### Crystals of space group Imma that contain oxygen: longitudinal speed of sound, Young's modulus and transverse speed of sound

The 14 crystals of space group Imma that contain oxygen in the table below were treated with MACE-MPA-0 in MACE, and their calculated longitudinal speed of sound, Young's modulus and transverse speed of sound are listed.

| crystal | longitudinal speed of sound (km/s) | Young's modulus (GPa) | transverse speed of sound (km/s) |
|---|---|---|---|
| MgGa2O4 | 7.384 | 217.73 | 4.061 |
| CuAgO4 | 3.104 | 20.18 | 1.255 |
| Sr3SiO | 4.823 | 78.86 | 2.827 |
| MgGaInO4 | 6.521 | 170.25 | 3.478 |
| ScInCdO4 | 5.790 | 125.11 | 2.859 |
| MgZnSnO4 | 6.469 | 155.98 | 3.275 |
| AlInO3 | 7.039 | 238.93 | 3.908 |
| BaLiCuO2 | 4.341 | 57.96 | 2.108 |
| Mg2ZrO4 | 7.654 | 177.77 | 4.177 |
| Cd2SnO4 | 5.055 | 106.32 | 2.436 |
| InCuSnO4 | 4.762 | 74.79 | 2.047 |
| YAlO3 | 7.429 | 213.48 | 3.963 |
| LiTaTeO6 | 6.405 | 177.32 | 3.838 |
| MgTiPtO4 | 4.598 | 75.48 | 2.058 |

In general, the transverse speed of sound tends to be higher where the Young's modulus is higher. This tendency is not without exceptions. AlInO3 has a higher Young's modulus than Mg2ZrO4 (238.93 GPa against 177.77 GPa), yet its transverse speed of sound is lower (3.908 km/s against 4.177 km/s). AlInO3 shows the highest Young's modulus (238.93 GPa) and CuAgO4 the lowest (20.18 GPa).